The table below lists the transverse speed of sound and Young's modulus of 15 crystals that contain aluminium, calculated with PBEsol in VASP.

| crystal | structure | transverse speed of sound (km/s) | Young's modulus (GPa) |
|---|---|---|---|
| ScAlO3 | P6_3/mmc | 5.2 | 268.63 |
| AlGa2P2N | Cm | 3.9 | 150.91 |
| AlGaS3 | R32 | 3.5 | 114.90 |
| Al4SbAs3 | R3m | 3.1 | 91.31 |
| Al4CuPt | P4/mmm | 2.7 | 120.52 |
| AlPt | P2_13 | 2.5 | 217.00 |
| Al3SbAs2 | Cmcm | 2.5 | 81.47 |
| Al2Pt | antifluorite | 2.3 | 114.02 |
| AlGa2InSb4 | R3m | 2.2 | 67.25 |
| Al3Bi2As | P3m1 | 2.1 | 64.66 |
| Al3Pt | P-6m2 | 2.0 | 83.09 |
| ScAlGa2Se6 | R3 | 2.0 | 55.90 |
| AlCuPt2 | I-4m2 | 1.8 | 126.89 |
| AlGaAu | P4mm | 1.7 | 75.42 |
| AlCuIr | half-Heusler | 0.9 | 25.68 |

Of all crystals in the table, ScAlO3 has the highest transverse speed of sound (5.2 km/s), and AlCuIr has the lowest transverse speed of sound (0.9 km/s). If you compare the transverse speed of sound and the Young's modulus column, you will see that a higher transverse speed of sound mostly goes with a higher Young's modulus. Al3SbAs2 and AlCuPt2 go against this tendency. The transverse speed of sound is 2.5 km/s for Al3SbAs2 and 1.8 km/s for AlCuPt2, so it is higher for Al3SbAs2, but the Young's modulus of Al3SbAs2 is lower: 81.47 GPa compared with 126.89 GPa. On average, the transverse speed of sound is 1.8 km/s for the 3 crystals that contain copper. For the remaining crystals it is 2.8 km/s.